For 10 crystals of space group P6_3mc, the table gives the formation energy and band gap as calculated with LDA in SIESTA 5.4.2. The mean atomic mass follows from the formula alone and is not a result of the calculations.

```
crystal  formation energy (eV/atom)  mean atomic mass (u)  band gap (eV)
WSiC2                         0.293                  59.0          0.000
MoSiC2                        0.280                  37.0          0.000
CuCSN                         0.135                  30.4          1.716
HfSi2C3                      -0.091                  45.1          0.858
LiZnGe                       -0.182                  48.3          0.000
MgSe                         -1.273                  51.6          2.584
NbS2                         -1.286                  52.3          0.000
MgS                          -1.525                  28.2          3.350
SiGeO4                       -2.215                  27.5          4.195
MgO                          -2.922                  20.2          3.544
```

The formation energy mostly decreases as the band gap increases: a larger band gap usually comes with a lower formation energy. Compared with NbS2, CuCSN has a larger band gap (1.716 eV against 0.000 eV) but a higher formation energy (0.135 eV/atom against -1.286 eV/atom), contrary to the trend. The formation energy ranges from -2.922 eV/atom for MgO to 0.293 eV/atom for WSiC2.

Calculations with LDA usually give band gaps below the measured values.